# Crystals that contain lead: minimum direct gaps

The following table holds calculated values. It gives the minimum direct gaps for 16 crystals that contain lead. The calculations used HSE06@PBE in GPAW 26.7.0. The crystal structures had been relaxed beforehand with a different method, r2SCAN+rVV10. Unlike the other columns, the mean atomic mass does not come from the calculations. It is read off the formula.

```
crystal    structure  mean atomic mass (u)  minimum direct gap (eV)
GeSnPb2F8       P4mm                 63.14                    4.373
SnPbF4        C222_1                 66.98                    4.054
Pb3SO6          Cmcm                 74.97                    3.916
Pb2OF2          C2/m                 93.68                    3.723
PbBr2           Cmce                122.34                    3.354
MgPbS2          P3m1                 73.91                    2.255
Pb3TeO6         Cmcm                 84.52                    2.156
BePbS2          P3m1                 70.08                    1.599
ZnPbSe2           Cm                107.63                    1.582
PbPTe3           R-3                124.19                    1.499
HgPbSe2           Cm                141.43                    1.452
PbSnS2          P3m1                 97.51                    1.355
PbTe            Cmcm                167.40                    1.324
PbSe            Cmcm                143.09                    1.246
SnPbTe2         Amm2                145.28                    1.045
Pb2SeS        P4/nmm                131.36                    0.635
```

GeSnPb2F8 has the largest minimum direct gap in the table, at 4.373 eV. Pb2SeS has the smallest, at 0.635 eV. Crystals with a higher mean atomic mass mostly have a smaller minimum direct gap. Pb2OF2 and BePbS2 form an exception. Pb2OF2 has the higher mean atomic mass of the two, with 93.68 u against 70.08 u. Its minimum direct gap, however, is larger, with 3.723 eV against 1.599 eV. PbTe and Pb2SeS form another exception. PbTe has the higher mean atomic mass, at 167.40 u against 131.36 u. Yet its minimum direct gap is larger, at 1.324 eV against 0.635 eV. In mean atomic mass, Pb3SO6 and MgPbS2 hardly differ (74.97 u and 73.91 u). In minimum direct gap they differ clearly (3.916 eV and 2.255 eV). Of the crystals in the table, 3 contain fluorine. For these, the minimum direct gap averages 4.050 eV. For the rest, it averages 1.801 eV.